# Calculated elastic constant C12, elastic constant C11 and volume per atom of crystals that contain phosphorus

The table below lists the elastic constant C12, elastic constant C11 and volume per atom of 14 crystals that contain phosphorus, as they were calculated with PET-MAD-S 1.6 in UPET.

```
crystal            C12 (GPa)  C11 (GPa)  volume per atom (Å³)
ScVSbP (P6_3mc)         52.3     170.15                18.532
Cs2Na2PBr (P4mm)         1.3      33.79                35.147
Pd8PI (P-4)            114.1     166.00                16.356
AlP (rock salt)         56.9     200.52                16.168
MgCuPCl (I-4m2)        156.2      25.40                18.232
Al2In3As2P3 (R3m)       44.8     113.60                24.573
In7P3N4 (R3m)           62.1     156.86                19.489
Al3B3PN5 (P3m1)        127.8     405.58                 9.358
Be2HgP2 (P-3m1)         65.7     136.82                15.635
LaP (rock salt)         25.7     182.77                27.353
Hg3P2 (Pn-3m)           55.6      65.53                24.745
SrPdP (P6_3/mmc)        79.0     142.55                21.948
Al2SbP3 (P3m1)          46.9     108.67                23.680
AlGa3P4 (P-4m2)         25.9     153.27                20.304
```

As a tendency, the elastic constant C12 decreased across the table as the volume per atom increased. An exception was found in Hg3P2 and AlGa3P4. Although the volume per atom was larger for Hg3P2 (24.745 Å³) than for AlGa3P4 (20.304 Å³), the elastic constant C12 of Hg3P2 was higher: 55.6 GPa against 25.9 GPa.

Similarly, MgCuPCl showed a larger volume per atom than Be2HgP2 (18.232 Å³ and 15.635 Å³, respectively) and nevertheless an elastic constant C12 that was higher (156.2 GPa and 65.7 GPa). The crystals ScVSbP and MgCuPCl had nearly the same volume per atom, 18.532 Å³ and 18.232 Å³, but clearly different values of the elastic constant C12: 52.3 GPa and 156.2 GPa.